Crystals that contain platinum, calculated bulk modulus and minimum optical phonon frequency

For 12 crystals that contain platinum, bulk modulus and minimum optical phonon frequency were calculated with rev-vdW-DF2 using CP2K. The results are tabulated below.

| crystal | bulk modulus (GPa) | min. optical phonon at Γ (cm⁻¹) |
|---|---|---|
| TaPt2 (I4/mmm) | 265 | 110.34 |
| AgPt3 (Cu3Au type) | 218 | 121.04 |
| PtGe2 (fluorite) | 109 | 149.04 |
| PtReS4 (C2/m) | 58 | 87.05 |
| PtSe2 (CdI2 type) | 55 | 161.71 |
| PtMoS4 (P2/m) | 54 | -78.98 |
| PtSnS4 (P2/m) | 44 | 100.20 |
| PtWTe4 (P2/m) | 42 | 43.90 |
| HfPtS4 (P2/m) | 41 | -76.25 |
| PtSnSe2S2 (P2/m) | 40 | 92.41 |
| HfPtSe2S2 (P2/m) | 39 | -91.44 |
| TiPtSe2S2 (P2/m) | 38 | -195.51 |

Of the crystals listed, TaPt2 has the highest bulk modulus (265 GPa) and TiPtSe2S2 the lowest bulk modulus (38 GPa). A higher bulk modulus generally goes with a higher minimum optical phonon frequency in this set. Against this tendency, PtMoS4 has a higher bulk modulus than PtSnSe2S2 (54 GPa against 40 GPa) and still a lower minimum optical phonon frequency (-78.98 cm⁻¹ against 92.41 cm⁻¹). With almost equal bulk modulus, 55 GPa for PtSe2 and 54 GPa for PtMoS4, the two differ clearly in minimum optical phonon frequency: 161.71 cm⁻¹ against -78.98 cm⁻¹. Frequencies listed as negative are imaginary, which shows that the structure is not stable in this form.